## Crystals that contain carbon: calculated densities of states near the Fermi level

This table gives densities of states near the Fermi level for 12 crystals that contain carbon. The values are not measured. They were calculated with LDA, using GPAW. The crystal structures were relaxed beforehand with a different method, r2SCAN. The mean atomic mass follows from the chemical formula alone, so it is not a calculated result.

```json
[
  {"crystal": "Cr2AlC", "structure": "P6_3/mmc", "mean atomic mass (u)": 36, "DOS within 0.2 eV of the Fermi level (states/eV per atom)": 0.843},
  {"crystal": "Zr3C2", "structure": "P6_3/mmc", "mean atomic mass (u)": 60, "DOS within 0.2 eV of the Fermi level (states/eV per atom)": 0.255},
  {"crystal": "TaNb2CN2", "structure": "I4mm", "mean atomic mass (u)": 68, "DOS within 0.2 eV of the Fermi level (states/eV per atom)": 0.435},
  {"crystal": "Nb2AlCN2", "structure": "I4mm", "mean atomic mass (u)": 42, "DOS within 0.2 eV of the Fermi level (states/eV per atom)": 0.277},
  {"crystal": "Mn2C", "structure": "I4/mcm", "mean atomic mass (u)": 41, "DOS within 0.2 eV of the Fermi level (states/eV per atom)": 1.266},
  {"crystal": "Hf2Ti3C2N3", "structure": "Imm2", "mean atomic mass (u)": 57, "DOS within 0.2 eV of the Fermi level (states/eV per atom)": 0.346},
  {"crystal": "WMo2C3", "structure": "P-6m2", "mean atomic mass (u)": 69, "DOS within 0.2 eV of the Fermi level (states/eV per atom)": 0.205},
  {"crystal": "Hf2NbC3", "structure": "I4/mmm", "mean atomic mass (u)": 81, "DOS within 0.2 eV of the Fermi level (states/eV per atom)": 0.246},
  {"crystal": "WSiC2", "structure": "P6_3mc", "mean atomic mass (u)": 59, "DOS within 0.2 eV of the Fermi level (states/eV per atom)": 0.457},
  {"crystal": "Nb3C2", "structure": "P6_3/mmc", "mean atomic mass (u)": 61, "DOS within 0.2 eV of the Fermi level (states/eV per atom)": 0.695},
  {"crystal": "W4MoC5", "structure": "Cm", "mean atomic mass (u)": 89, "DOS within 0.2 eV of the Fermi level (states/eV per atom)": 0.167},
  {"crystal": "ZrMoC2", "structure": "P4/mmm", "mean atomic mass (u)": 53, "DOS within 0.2 eV of the Fermi level (states/eV per atom)": 0.436}
]
```

Among these crystals, the density of states near the Fermi level ranges from 0.167 states/eV per atom for W4MoC5 to 1.266 states/eV per atom for Mn2C. In general, the mean atomic mass is lower where the density of states near the Fermi level is higher, although there are exceptions. Nb3C2 and Nb2AlCN2 do not follow this tendency. Nb3C2 has the higher density of states near the Fermi level (0.695 states/eV per atom against 0.277 states/eV per atom), but its mean atomic mass is higher (61 u against 42 u).